**Calculated band gaps for crystals of space group P3m1**

This table reports the band gaps of 14 crystals of space group P3m1, calculated with HSEsol using VASP. All crystal structures were relaxed beforehand with PBEsol. Unlike the other columns, the mean atomic mass comes from the formula alone, not from the calculations.

```
crystal     mean atomic mass (u)  band gap (eV)
Ga3BiSbP                      95            0.0
MgZn2Cd3O6                    49            0.8
AlB2PN2                       18            1.4
GaSbN2                        55            0.3
ScGa2InN4                     44            2.2
YScAlN3                       34            1.2
Y3ScO6                        41            5.4
AlBPN                         21            0.0
Al3SbN2                       38            0.0
Si3PbC4                       42            1.2
Si7Ge                         34            0.9
HgPbSe2                      141            1.0
Sc2AlGa3N6                    34            2.5
LaYO3                         55            5.5
```

Comparing the band gap with the mean atomic mass across the table reveals no systematic trend. Averaged over the 3 entries that contain yttrium, the band gap is 4.0 eV, whereas the remaining crystals average 0.9 eV.